Table of density and volume per atom for crystals that contain sulfur

The following table gives density and volume per atom for 13 crystals that contain sulfur. The values were obtained with PET-OMat-S+D3(BJ), as implemented in UPET. The mean atomic mass is not a calculated result but follows directly from the formula.

```
crystal	structure	density (g/cm³)	volume per atom (Å³)	mean atomic mass (u)
Mg6ZnS7	R-3m	3.1	16.939	31.1
Al3Ga5S8	P3m1	3.3	21.297	42.9
SiSeS	P2/m	3.9	19.803	46.4
AlInS3	R3c	4.1	19.250	47.6
LiSbS2	R-3m	4.1	19.462	48.2
RuS2	Pa-3	6.3	14.582	55.1
Zr2Sn2SeS7	P3m1	4.4	22.703	60.3
WMo3S8	Cmcm	5.7	17.536	60.7
GaInSeS	P3m1	4.8	25.375	73.9
In3BiS6	P2_1/m	5.4	22.864	74.6
HfTiSe2S2	P3m1	5.8	21.273	74.7
BiSb3Te3S3	Cm	6.2	28.032	105.3
Hg4TeSeS2	P3m1	7.7	29.035	134.1
```

Crystals with a higher density mostly have a higher mean atomic mass as well. RuS2 does not follow this tendency: its density is higher than that of In3BiS6 (6.3 g/cm³ compared with 5.4 g/cm³), yet its mean atomic mass is lower (55.1 u compared with 74.6 u). The volume per atom is 22.864 Å³ for In3BiS6 and 14.582 Å³ for RuS2. This difference explains why In3BiS6 is the less dense crystal despite its heavier atoms. The density ranges from 3.1 g/cm³ for Mg6ZnS7 to 7.7 g/cm³ for Hg4TeSeS2.